**Results for point defects in crystals that contain hafnium: distance to the site's neighbours, change in volume per atom and density of states near the Fermi level**

Using CP2K 2026.2 at the PBE level, we calculated the distance to the site's neighbours, change in volume per atom and density of states near the Fermi level of 10 point defects in crystals that contain hafnium. The results are tabulated below.

| crystal | crystal structure | defect | mean distance to neighbours (Å) | change in volume (%) | DOS within 0.4 eV of the Fermi level (states/eV per atom) |
|---|---|---|---|---|---|
| ZrHf5N6 | P2/m | 16.7% C | 2.27 | 1.315 | 0.27 |
| ZrHfN2 | P-6m2 | 16.7% C | 2.27 | 1.358 | 0.26 |
| Hf3Ta2C5 | Immm | 10% B | 2.30 | 0.990 | 0.23 |
| Hf2CN | R-3m | 25% Zr, −0.5% biaxial strain in the (0001) plane | 2.34 | 0.863 | 0.24 |
| Zr2Hf3C5 | R-3m | 20% N | 2.35 | −1.268 | 0.16 |
| Hf2SnC | P6_3/mmc | 6.25% Y | 2.43 | 1.644 | 0.32 |
| ZrHfTi2Si4 | Pm | 25% As | 2.71 | 2.120 | 0.47 |
| Hf2S | P6_3/mmc | Br-doped, cell of 24 atoms | 2.78 | 1.306 | 0.50 |
| HfGe2 | Cmcm | 5% Bi | 2.93 | 2.824 | 0.33 |
| Zr3Hf2Pb | P-6m2 | 8.33% Ti | 3.20 | −0.999 | 0.94 |

As a rule, though not in every case, the density of states near the Fermi level is higher where the distance to the site's neighbours is larger. Zr2Hf3C5 with 20% N and ZrHf5N6 with 16.7% C go against this tendency. Zr2Hf3C5 with 20% N has the larger distance to the site's neighbours (2.35 Å against 2.27 Å), yet its density of states near the Fermi level is lower (0.16 states/eV per atom against 0.27 states/eV per atom). The mean distance to the site's neighbours is 2.29 Å among the 3 crystals that contain nitrogen and 2.67 Å among the rest.